This table reports calculated elastic constant C11, Poisson's ratio, elastic constant C33 and volume per atom for 14 crystals that contain rhodium. All values come from PET-OMat-S calculations performed in UPET.

```
crystal              C11 (GPa)  Poisson's ratio  C33 (GPa)  volume per atom (Å³)
LaYRh6Sn4 (P6/mmm)         187             0.29      276.3                20.125
MnRhBiAs (P3m1)             97             0.35      105.8                19.641
MgRhGe3 (I4mm)              89             0.42      162.2                18.729
CoRhBiAs (P3m1)            151             0.38      162.2                17.759
Al4CoRh (R-3m)             164             0.37      164.8                15.998
Al3Rh (R-3m)               163             0.28      235.1                15.444
NbGaRhRu (P4mm)            260             0.37      228.7                15.056
Mn2PdRh (P4/mmm)           182             0.28      193.1                14.670
Ti4CoNiRh2 (P4/mmm)        181             0.43      210.3                14.295
NiRh2Ge3 (P-3m1)           184             0.48      124.5                14.255
NiAgRh2 (I4/mmm)           225             0.34      219.5                14.212
Al5Rh4Ru (P4/m)            346             0.25      347.9                13.471
Co2RhRu2 (R3m)             424             0.23      429.4                12.783
Cu3Rh (R-3m)               280             0.32      272.8                12.565
```

Co2RhRu2 shows the highest elastic constant C33 in the set, 429.4 GPa, while the lowest elastic constant C33, 105.8 GPa, is found for MnRhBiAs. A positive relation between elastic constant C33 and elastic constant C11 is apparent. Crystals whose elastic constant C33 is higher generally have a higher elastic constant C11, though not in every case. An exception is Al3Rh. Its elastic constant C33 (235.1 GPa) is higher than that of NiRh2Ge3 (124.5 GPa), yet its elastic constant C11, 163 GPa, is lower than the 184 GPa of NiRh2Ge3. The tendency is also not borne out by LaYRh6Sn4 and NbGaRhRu. In this case the crystal with the higher elastic constant C33, LaYRh6Sn4 at 276.3 GPa versus 228.7 GPa, has the lower elastic constant C11, 187 GPa against 260 GPa. The mean elastic constant C33 is 335.3 GPa for the 3 entries that contain ruthenium and 193.3 GPa for all other entries.